Calculated shear modulus, lattice parameter a and density for crystals of space group Pmna

For 6 crystals of space group Pmna, the shear modulus, lattice parameter a and density given here come from MACE-MPA-0 calculations run in MACE.

| crystal | shear modulus (GPa) | a (Å) | density (g/cm³) |
|---|---|---|---|
| SiGe | 46 | 3.94 | 3.8 |
| CdPdO2 | 30 | 5.61 | 7.2 |
| LiAl5O8 | 119 | 5.68 | 3.5 |
| Al5CuO8 | 88 | 5.73 | 4.1 |
| TaPb2BiO6 | 41 | 5.98 | 9.5 |
| In3Ru2Pb | 41 | 6.21 | 9.3 |

Crystals with a higher shear modulus mostly have a lower density, though not without exception. TaPb2BiO6 and CdPdO2 go against this tendency: TaPb2BiO6 has the higher shear modulus (41 GPa against 30 GPa), yet its density is higher (9.5 g/cm³ against 7.2 g/cm³). The density ranges from 3.5 g/cm³ for LiAl5O8 to 9.5 g/cm³ for TaPb2BiO6.